# Calculated electron affinity, ionisation energy and band gap for single layers

For 15 single layers I computed the electron affinity, ionisation energy and band gap with HSE06 in VASP, and the results are collected in the table below. The crystal structures were relaxed beforehand with LDA.

\begin{tabular}{lrrr}
\hline
crystal & electron affinity (eV) & ionisation energy (eV) & band gap (eV) \\
\hline
GaInSe3 & 5.83 & 6.400 & 0.567 \\
ZrPtSe4 & 4.59 & 5.218 & 0.630 \\
Sb2Se3 & 4.63 & 5.535 & 0.902 \\
Sb2Te3 & 4.02 & 5.044 & 1.023 \\
Sb2S3 & 4.83 & 5.918 & 1.083 \\
GeSe & 3.15 & 4.347 & 1.201 \\
Hf4Se5S3 & 4.89 & 6.113 & 1.225 \\
Cd2SeS & 4.10 & 5.401 & 1.303 \\
Ge4Se3S & 3.05 & 4.452 & 1.401 \\
Bi2S3 & 5.04 & 6.775 & 1.740 \\
Zr2PtSnS8 & 5.02 & 6.836 & 1.815 \\
MoSeS & 3.65 & 5.963 & 2.312 \\
TiPbBr6 & 4.79 & 7.157 & 2.365 \\
MoS2 & 3.89 & 6.324 & 2.435 \\
ZrSnO4 & 4.66 & 9.109 & 4.447 \\
\hline
\end{tabular}

As a rough rule in this table, the electron affinity is larger for crystals whose ionisation energy is higher, although not every pair follows it. The trend breaks for MoSeS relative to ZrPtSe4, where a higher ionisation energy (5.963 eV rather than 5.218 eV) comes with an electron affinity that is smaller, namely 3.65 eV rather than 4.59 eV.